Computed values for phosphorus-doped crystals: substitution energy and density of states near the Fermi level

Calculated substitution energy and density of states near the Fermi level are given for 8 phosphorus-doped crystals. The calculations were done with PBE in GPAW.

```
crystal     crystal structure                     defect  substitution energy (eV)  DOS within 0.4 eV of the Fermi level (states/eV per atom)
Si5C                     P3m1  P-doped, cell of 24 atoms                      −2.1                                                      0.111
SiGe6C                   P3m1  P-doped, cell of 32 atoms                       0.0                                                      0.147
Si4Ge2SnC3                R3m  P-doped, cell of 30 atoms                      −0.8                                                      0.184
Ta2Si3C5                  R3m  P-doped, cell of 30 atoms                      −0.6                                                      0.233
HfCdAu2Sn2                R3m  P-doped, cell of 24 atoms                       0.4                                                      0.280
Hf3CN2                  P-3m1  P-doped, cell of 24 atoms                       1.7                                                      0.293
WB2                  P6_3/mmc  P-doped, cell of 48 atoms                       4.6                                                      0.301
Ta3NbC4                  Cmmm  P-doped, cell of 32 atoms                       1.8                                                      0.328
```

The density of states near the Fermi level and the substitution energy tend to rise together. A higher density of states near the Fermi level is mostly found with a higher substitution energy. Against this tendency, the substitution energy of P-doped Si4Ge2SnC3 (−0.8 eV) is lower than that of P-doped SiGe6C (0.0 eV), although P-doped Si4Ge2SnC3 has a higher density of states near the Fermi level (0.184 states/eV per atom against 0.147 states/eV per atom).

Of these crystals, 4 contain silicon. Their mean density of states near the Fermi level is 0.169 states/eV per atom. For the others, it is 0.300 states/eV per atom. At the top of the range in density of states near the Fermi level stands P-doped Ta3NbC4, with 0.328 states/eV per atom. At the bottom stands P-doped Si5C, with 0.111 states/eV per atom.

All defects are taken as neutral, and their energies refer to atoms exchanged with the pure elements.